### Computed minimum direct gap and electron affinity for films that contain titanium

The table lists the minimum direct gap and electron affinity of 7 films that contain titanium, calculated with PBE+U in SIESTA. All calculations start from structures relaxed with PBEsol.

\begin{tabular}{lrrrr}
\hline
crystal & crystal structure & film & minimum direct gap (eV) & electron affinity (eV) \\
\hline
Sr2ZrTiO6(100) & I4/m & 8.4 Å & 3.209 & 2.60 \\
Sr2HfTiO6(100) & I4/m & 8.4 Å & 3.267 & 2.62 \\
ZrTiO4(100) & Pmn2\_1 & 3.9 Å & 4.426 & 2.86 \\
HfTiO4(010) & P2\_12\_12 & 10.1 Å & 3.175 & 3.42 \\
TiO2(110) & rutile & 13.0 Å & 2.420 & 4.80 \\
Ti5S2O8(001) & – & 12 Å, S at the surface & 1.239 & 5.34 \\
TiGeO4(010) & Cmmm & 9.6 Å & 1.125 & 6.16 \\
\hline
\end{tabular}

Crystals with a larger electron affinity mostly have a smaller minimum direct gap. ZrTiO4(100) and Sr2ZrTiO6(100) run against this tendency. The electron affinity is 2.86 eV for ZrTiO4(100) and 2.60 eV for Sr2ZrTiO6(100), but the minimum direct gap of ZrTiO4(100), 4.426 eV, is larger than that of Sr2ZrTiO6(100), 3.209 eV. In this set, TiGeO4(010) has the smallest minimum direct gap, 1.125 eV, and ZrTiO4(100) the largest, 4.426 eV.